**Poisson's ratio, formation energy and Debye temperature of crystals of three elements**

The Poisson's ratio, formation energy and Debye temperature of 10 crystals of three elements are listed in the table below. All values were calculated at the SevenNet-0 level with SevenNet.

```
crystal              Poisson's ratio  formation energy (eV/atom)  elastic Debye temperature (K)
Ca3MgTe8 (R-3)                0.4480                      -0.914                           91.5
Ta2WMo (Immm)                 0.4164                      -0.174                          217.6
Ni2SiGe (Pmn2_1)              0.4018                      -0.402                          303.2
Lu3PbS4 (Pm-3m)               0.3951                      -1.415                          167.7
MnFeCo2 (P4mm)                0.3798                      -0.010                          511.7
TaNb3N4 (Imm2)                0.3603                      -1.034                          467.7
ZnHgS2 (P3m1)                 0.3444                      -0.431                          207.9
Y3InP4 (Pm-3m)                0.2953                      -1.247                          354.4
Fe2NiPt (Cmmm)                0.2776                      -0.088                          313.3
Ti3Al3C5 (P6_3/mmc)           0.2549                      -0.576                          810.8
```

When the formation energy is compared with the Debye temperature, no clear pattern emerges. The lowest formation energy is obtained for Lu3PbS4, with -1.415 eV/atom, and the highest for MnFeCo2, with -0.010 eV/atom.